### Crystals of two elements and their minimum direct gap, density and volume per atom

We calculated the minimum direct gap, density and volume per atom of 13 crystals of two elements. The method was PBE+D3(BJ)-ATM. The calculations ran in the unnamed plane-wave code. The mean atomic mass was not calculated. It is taken from the formula.

```
crystal    structure  mean atomic mass (u)  minimum direct gap (eV)  density (g/cm³)  volume per atom (Å³)
AlAs        wurtzite                    51                      1.8             3.71                  22.8
Sb2O3          P-3m1                    58                      0.8             6.81                  14.2
Y2O3           P-3m1                    45                      4.5             5.55                  13.5
As2O3          P-3m1                    40                      1.7             5.63                  11.7
GaN      zinc blende                    42                      1.7             6.01                  11.6
GaN         P6_3/mmc                    42                      1.3             6.11                  11.4
TiO2          rutile                    27                      1.9             4.22                  10.5
TiO2        P4_2/mnm                    27                      1.9             4.22                  10.5
AlN      zinc blende                    20                      4.1             3.25                  10.5
AlN         wurtzite                    20                      4.2             3.26                  10.4
AlN         P6_3/mmc                    20                      3.4             3.49                   9.8
GeO2          rutile                    35                      1.4             6.03                   9.6
BN          wurtzite                    12                      8.3             3.50                   5.9
```

As a rule, a larger volume per atom goes with a higher mean atomic mass in this table. Compare AlN (zinc blende) with GeO2. AlN (zinc blende) has a volume per atom of 10.5 Å³, GeO2 one of 9.6 Å³. Still, AlN (zinc blende) has a lower mean atomic mass, with 20 u against 35 u.